**Calculated mean nearest-neighbour distance and basal-plane Drude plasma energy for crystals that contain calcium**

What follows is a table of mean nearest-neighbour distance and basal-plane Drude plasma energy for 8 crystals that contain calcium, computed with PBE in Quantum ESPRESSO.

```
crystal            mean nearest-neighbour distance (Å)  basal-plane Drude plasma energy (eV)
Ca2N (R-3m)                                      2.429                                   3.2
CaLa (P4/mmm)                                    3.711                                   3.7
CaCuO2 (P4/mmm)                                  2.083                                   5.2
CaSi2 (CdI2 type)                                2.612                                   3.3
CaCuS2 (P4/mmm)                                  2.476                                   5.3
CaCuSe2 (P4/mmm)                                 2.608                                   5.5
CaAg (CsCl type)                                 3.219                                   6.3
SrCa (P4/mmm)                                    4.078                                   3.0
```

Mean nearest-neighbour distance and basal-plane Drude plasma energy show no clear relation here. For the 3 entries that contain copper, the mean basal-plane Drude plasma energy comes to 5.3 eV. The remaining crystals average 3.9 eV. CaAg has the highest basal-plane Drude plasma energy here (6.3 eV), and SrCa the lowest (3.0 eV). Similar mean nearest-neighbour distance doesn't guarantee similar basal-plane Drude plasma energy. For Ca2N and CaCuS2, the mean nearest-neighbour distance is 2.429 Å and 2.476 Å, while the basal-plane Drude plasma energy is 3.2 eV and 5.3 eV.